Crystals that contain arsenic: Poisson's ratio, band gap, Young's modulus and transverse speed of sound from calculation

Using SIESTA 5.4.2 at the PBE+D3(BJ) level, the Poisson's ratio, band gap, Young's modulus and transverse speed of sound were worked out for 13 crystals that contain arsenic, as the table shows.

\begin{tabular}{lrrrrr}
\hline
crystal & structure & Poisson's ratio & band gap (eV) & Young's modulus (GPa) & transverse speed of sound (km/s) \\
\hline
InBAsP & R3m & 0.259 & 0.208 & 115.24 & 3.05 \\
Ga4SbAsP2 & P-42m & 0.241 & 0.315 & 103.31 & 2.95 \\
Al4SbAs3 & P-43m & 0.266 & 0.802 & 95.32 & 3.14 \\
KSr2AsCl2 & P-6m2 & 0.289 & 0.721 & 36.48 & 2.10 \\
Ga4As3P & P-43m & 0.244 & 0.747 & 112.72 & 3.04 \\
Al2SbAs & P3m1 & 0.273 & 0.405 & 83.80 & 2.88 \\
RbLuAsI & R3m & 0.258 & 2.036 & 45.06 & 1.76 \\
Al4Sb3As & P-43m & 0.269 & 0.877 & 79.97 & 2.77 \\
Al2SbAs & P-4m2 & 0.267 & 0.785 & 84.75 & 2.90 \\
Ga2AsP & P-4m2 & 0.243 & 1.081 & 114.96 & 3.15 \\
GaInAsN & I2\_12\_12\_1 & 0.306 & 0.000 & 99.92 & 2.55 \\
Al2AsP & R3m & 0.266 & 1.381 & 109.59 & 3.77 \\
Ga4AsP3 & P-43m & 0.236 & 1.345 & 115.89 & 3.27 \\
\hline
\end{tabular}

Among these crystals, GaInAsN had the highest Poisson's ratio, at 0.306, and Ga4AsP3 the lowest, at 0.236. The Young's modulus and the Poisson's ratio tended to move in opposite directions in this table. The tendency did not hold for GaInAsN and RbLuAsI. Although GaInAsN had the higher Young's modulus, 99.92 GPa against 45.06 GPa, its Poisson's ratio was higher (0.306 against 0.258). The comparison of InBAsP with Ga4SbAsP2 turned up a further case. The Young's modulus of InBAsP was higher (115.24 GPa versus 103.31 GPa), and yet the Poisson's ratio of InBAsP was higher (0.259 versus 0.241). Averaged over the 6 crystals that contain phosphorus, the Poisson's ratio came to 0.248. For the others it was 0.275.